### Calculated formation energy and bulk modulus for crystals that contain nitrogen

The table below lists the formation energy and bulk modulus of 20 crystals that contain nitrogen, all calculated with PBEsol in the unnamed plane-wave code. Calculations of this kind do not tell us whether all of these crystals can be made, and some of them exist only on paper.

| crystal | structure | formation energy (eV/atom) | bulk modulus (GPa) |
|---|---|---|---|
| ZrHfMo2N4 | P4/mmm | −1.069 | 310 |
| ZrHf2NbN4 | Cmmm | −1.721 | 291 |
| AlIn3N4 | R-3m | −0.111 | 195 |
| Hf2NbMo3N6 | P-62m | −1.023 | 329 |
| HfTi3N2 | Amm2 | −1.416 | 213 |
| Ta6CN2 | P-31m | −0.919 | 297 |
| Y5GaN6 | P-6m2 | −1.400 | 137 |
| Hf2VCN2 | P3m1 | −1.370 | 269 |
| Y3AlN4 | P3m1 | −1.432 | 120 |
| VWN | P4/nmm | −0.472 | 325 |
| VWN2 | P-6m2 | −0.901 | 376 |
| Zr4CN3 | I4/mmm | −1.718 | 261 |
| Ti2VC2N | I4mm | −1.122 | 296 |
| NbRuCN | R3m | −0.338 | 270 |
| Ga6P5N | Cm | −0.224 | 85 |
| ScVN2 | R-3m | −1.639 | 275 |
| Zr3MoN4 | P-6m2 | −1.433 | 282 |
| ZrHfTi2N4 | Pmm2 | −1.796 | 276 |
| Sc3Al2N5 | C2/m | −1.691 | 224 |
| GaInAsN | Pmm2 | −0.006 | 92 |

In this table the bulk modulus and the formation energy show no clear relation to each other. Among the crystals that contain gallium, 3 in number, the formation energy averages −0.543 eV/atom. The other crystals average −1.187 eV/atom. Of the crystals in the table, GaInAsN has the highest formation energy, −0.006 eV/atom, and ZrHfTi2N4 has the lowest, −1.796 eV/atom.